### Calculated band gap, formation energy, density and volume per atom of crystals that contain arsenic

Using VASP with LAK, the band gap, formation energy, density and volume per atom were calculated for 11 crystals that contain arsenic, and the results are gathered in the table.

| crystal | structure | band gap (eV) | formation energy (eV/atom) | density (g/cm³) | volume per atom (Å³) |
|---|---|---|---|---|---|
| AlGaSbAs | P3m1 | 0.00 | -0.32 | 4.457 | 27.324 |
| AlAs | NiAs type | 0.00 | -0.16 | 4.617 | 18.324 |
| NbAs2 | C2/m | 0.00 | -0.51 | 7.138 | 18.823 |
| V2SiAs2S2 | P-6m2 | 0.00 | -0.08 | 4.476 | 18.227 |
| Sr2CaAsBr3 | P4/mmm | 1.91 | -2.13 | 3.707 | 33.912 |
| TaAs2 | C2/m | 0.00 | -0.42 | 9.818 | 18.650 |
| Ni5SiAs | P4/mmm | 0.00 | -0.26 | 7.788 | 12.077 |
| Al2AsP | P2_1/m | 0.96 | -0.36 | 2.896 | 22.916 |
| Ga5AsP4 | I-4m2 | 2.11 | -0.56 | 4.214 | 21.571 |
| Cd2AsCl | P3m1 | 0.00 | -0.63 | 4.470 | 31.132 |
| Al5As4P | I-4m2 | 2.18 | -0.62 | 3.368 | 22.956 |

Among these crystals, TaAs2 has the highest density at 9.818 g/cm³, while Al2AsP has the lowest at 2.896 g/cm³. In this set the density and the band gap pull in opposite directions: where the density is higher, the band gap is mostly smaller. Still, there are departures from the trend, such as Ga5AsP4 and Al2AsP. Here Ga5AsP4 has the higher density, at 4.214 g/cm³ against 2.896 g/cm³, while its band gap is larger, at 2.11 eV against 0.96 eV. The 3 crystals that contain phosphorus have a mean density of 3.493 g/cm³, compared with 5.809 g/cm³ for the rest.